The table below lists 6 point defects in crystals that contain bismuth with their substitution energy, change in volume per atom and maximum atomic spin moment. All of these values come from r2SCAN+rVV10 calculations run in the unnamed code.

\begin{tabular}{lrrrrr}
\hline
crystal & crystal structure & defect & substitution energy (eV) & change in volume (\%) & max. spin moment of an atom (μB) \\
\hline
SrBi2O4 & C2/m & P-doped, cell of 28 atoms & 4.9 & 10.7 & 0.52 \\
BiFeO3 & R3c & Se-doped, cell of 40 atoms & 4.7 & 3.4 & 3.90 \\
BiAs2S4 & P1 & Ge-doped, cell of 28 atoms & 0.8 & 0.4 & 0.18 \\
SrAgBiSe3 & P2\_1/m & Sn-doped, cell of 24 atoms & 0.4 & -0.8 & 0.18 \\
GeBi2Te4 & R-3m & W-doped, cell of 28 atoms & 2.1 & -1.6 & 2.11 \\
BiVO4 & I4\_1/a & Hf-doped, cell of 24 atoms & -5.6 & -4.9 & 0.67 \\
\hline
\end{tabular}

The change in volume per atom spans from -4.9 % for Hf-doped BiVO4 up to 10.7 % for P-doped SrBi2O4. As a rough pattern, crystals with a larger change in volume per atom also tend to have a higher substitution energy, though not every pair follows it. One pair that breaks the pattern is Ge-doped BiAs2S4 and W-doped GeBi2Te4. The change in volume per atom of Ge-doped BiAs2S4 is 0.4 % and that of W-doped GeBi2Te4 is -1.6 %, yet the substitution energy of Ge-doped BiAs2S4, 0.8 eV, is lower than the 2.1 eV of W-doped GeBi2Te4.

The energies refer to neutral defects, where atoms are exchanged with the pure elements.